### Table of distance to the site's neighbours, maximum atomic spin moment and maximum gap near the Fermi level, point defects in crystals that contain oxygen

Set: 11 point defects in crystals that contain oxygen. Quantities: distance to the site's neighbours, maximum atomic spin moment and maximum gap near the Fermi level. Source: PBE calculations in Quantum ESPRESSO 7.5.

| crystal | crystal structure | defect | mean distance to neighbours (Å) | max. spin moment of an atom (μB) | max. gap near the Fermi level (eV) |
|---|---|---|---|---|---|
| MgZnO2 | R3m | Ni-doped, cell of 28 atoms | 1.998 | 1.49 | 0.63 |
| TiFeO3 | R3c | Mg-doped, cell of 40 atoms | 2.098 | 3.32 | 0.87 |
| AlInO3 | Imma | 8.33% N | 2.062 | 0.62 | 0.99 |
| ZrCd2O4 | spinel | N-doped, cell of 28 atoms | 2.097 | 0.49 | 1.40 |
| Cs2BiSbO4 | C2 | 25% N | 2.022 | 0.32 | 1.48 |
| AlIn3O6 | R3 | Cd-doped, cell of 40 atoms | 2.323 | 0.10 | 1.54 |
| SrCu2O2 | I4_1/amd | 12.5% N | 1.809 | 0.26 | 1.59 |
| YAlO3 | P3m1 | 8.33% N | 1.837 | 0.51 | 1.74 |
| AlGaO3 | C2/m | 25% Zn | 1.933 | 0.18 | 2.80 |
| ZrTiO4 | Pmn2_1 | Al-doped, cell of 24 atoms | 1.874 | 0.18 | 3.04 |
| Si2GeO6 | C2 | 16.7% Al | 1.757 | 0.15 | 4.44 |

Top of the range in distance to the site's neighbours: Cd-doped AlIn3O6, 2.323 Å. Bottom: Si2GeO6 with 16.7% Al, 1.757 Å. In most cases, where the maximum gap near the Fermi level is larger, the distance to the site's neighbours is smaller. The trend fails for Cd-doped AlIn3O6 against Ni-doped MgZnO2. Maximum gap near the Fermi level: 1.54 eV and 0.63 eV. Distance to the site's neighbours: 2.323 Å and 1.998 Å. The distance to the site's neighbours of Cd-doped AlIn3O6 is larger despite the larger maximum gap near the Fermi level.